The table lists the calculated shear modulus, minimum optical phonon frequency and longitudinal speed of sound of 13 crystals that contain zinc. All values were obtained with MACE-MPA-0 in MACE.

| crystal | shear modulus (GPa) | min. optical phonon at Γ (cm⁻¹) | longitudinal speed of sound (km/s) |
|---|---|---|---|
| CaZn2AsP (P3m1) | 31.6 | 76.44 | 4.768 |
| V2ZnSe4 (spinel) | 20.8 | -54.14 | 4.207 |
| Li2ZnSnS4 (Pmn2_1) | 19.2 | 57.41 | 4.594 |
| TiZnO3 (Pna2_1) | 65.6 | 78.35 | 6.623 |
| Y3Zn2Pd (P4/mmm) | 31.9 | 61.32 | 4.142 |
| Mg3Zn2CdSe6 (P3m1) | 18.4 | 25.59 | 4.186 |
| ZnPb3Se2S2 (Cm) | 5.0 | 20.97 | 2.075 |
| Zn2GeO3 (C2) | 33.8 | 86.02 | 5.222 |
| Hf2ZnCdO6 (R3) | 35.1 | 98.65 | 4.771 |
| Li4ZnAg2Si (R3m) | 25.6 | 66.21 | 4.251 |
| MgZn5Se6 (P3m1) | 24.0 | 29.18 | 4.311 |
| MgZn3Se4 (Pmm2) | 22.9 | 54.25 | 4.302 |
| VZnO3 (Cmcm) | 24.1 | 76.00 | 6.147 |

In the table, the minimum optical phonon frequency of Hf2ZnCdO6 (98.65 cm⁻¹) is the highest, and that of V2ZnSe4 (-54.14 cm⁻¹) the lowest. Across the table, the minimum optical phonon frequency mostly increases with the shear modulus.

V2ZnSe4 and Mg3Zn2CdSe6 depart from this tendency. The shear modulus of V2ZnSe4 is higher (20.8 GPa against 18.4 GPa), but its minimum optical phonon frequency is lower (-54.14 cm⁻¹ against 25.59 cm⁻¹). The mean minimum optical phonon frequency is 15.17 cm⁻¹ among the 5 crystals that contain selenium and 75.05 cm⁻¹ among the others.

Imaginary phonon frequencies are reported in the table as negative values. Where they occur, the structure is not stable in this form.